**Results for crystals of three elements: formation energy, density, band gap and volume per atom**

Below are 14 crystals of three elements with their formation energy, density, band gap and volume per atom, as calculated in SIESTA 5.4.2 with PBEsol+D3.

```
crystal   structure  formation energy (eV/atom)  density (g/cm³)  band gap (eV)  volume per atom (Å³)
SiSn3O8        C2/m                      −1.920             6.38            0.9                11.111
ZnCd3O4       P-43m                      −1.168             6.45            0.0                15.009
In6PN5           Cm                      −0.135             6.46            0.0                16.922
MgZnCl4        C2/m                      −1.709             3.10            4.7                20.684
LiInSe2        R-3m                      −0.925             5.59            0.8                20.765
Mg6SiGe2       Immm                      −0.262             2.79            0.2                21.137
Al5InP6        P31m                      −0.499             2.84            1.8                21.205
Cd2SeS           Cm                      −0.626             5.40            1.0                25.815
MgCdSe2       I-42d                      −0.899             4.54            1.7                26.931
In2HgSe4        I-4                      −0.501             6.49            0.5                27.277
CdHg2Se3         Cm                      −0.308             7.40            0.0                28.062
Al5InSb6       P31m                      −0.103             4.53            0.9                29.974
Mg5Te4Se        I-4                      −0.878             3.75            2.5                31.456
GaInSb2       F-43m                      −0.078             5.63            0.0                31.545
```

The density ranges from 2.79 g/cm³ for Mg6SiGe2 up to 7.40 g/cm³ for CdHg2Se3. There is a rough trend that the band gap is smaller where the density is higher. Cd2SeS and Mg6SiGe2 do not follow this. The density of Cd2SeS is higher (5.40 g/cm³ versus 2.79 g/cm³), but its band gap of 1.0 eV is larger than the 0.2 eV of Mg6SiGe2. Likewise, In2HgSe4 has the higher density when set against GaInSb2 (6.49 g/cm³ and 5.63 g/cm³), yet its band gap is larger, with 0.5 eV for In2HgSe4 and 0.0 eV for GaInSb2. Averaged over the 4 crystals that contain magnesium, the density is 3.54 g/cm³. For the rest it is 5.72 g/cm³.